This table gives calculated work function, surface energy and mean nearest-neighbour distance of 11 films that contain calcium. The calculations were done with r2SCAN in the unnamed plane-wave code.

```
crystal             crystal structure    film  work function (eV)  surface energy (J/m²)  mean nearest-neighbour distance (Å)
CaCo2Si2(100)                  I4/mmm  11.5 Å               4.085                    2.0                                 2.38
Ca2CuO3(100)                     Immm   4.8 Å               3.565                    1.8                                 1.99
CaRuO3(100)                      Pnma   8.3 Å               4.359                    1.4                                 2.00
Ca4P2O(100)                    I4/mmm   6.8 Å               3.066                    1.1                                 2.51
BaSrCa2Sb2O(100)                 I4mm  12.0 Å               2.989                    1.0                                 2.77
Ca3Ag3SbAs2(10-10)              P-62m  12.5 Å               2.232                    1.0                                 2.79
CaNiGe(100)                    P4/nmm   6.2 Å               3.146                    0.9                                 2.52
SrCaSb(100)                    I4/mmm   7.2 Å               2.887                    0.7                                 3.28
Ca2InN(001)                      Cmcm  12.5 Å               3.266                    0.7                                 2.50
CaSb2(010)                     P2_1/m   8.6 Å               3.996                    0.5                                 3.00
BaCa5(100)                       C2/m   9.8 Å               2.830                    0.5                                 3.90
```

Crystals with larger mean nearest-neighbour distances mostly have smaller work functions. The trend does not always hold. CaSb2(010) has a larger mean nearest-neighbour distance than Ca4P2O(100) (3.00 Å against 2.51 Å), yet its work function is larger: 3.996 eV compared with 3.066 eV.

The tendency likewise fails for CaCo2Si2(100) and Ca2CuO3(100). With 2.38 Å against 1.99 Å, CaCo2Si2(100) has the larger mean nearest-neighbour distance, while its work function (4.085 eV) is larger than that of Ca2CuO3(100) (3.565 eV). CaRuO3(100) has the largest work function in the table (4.359 eV), and Ca3Ag3SbAs2(10-10) has the smallest work function (2.232 eV).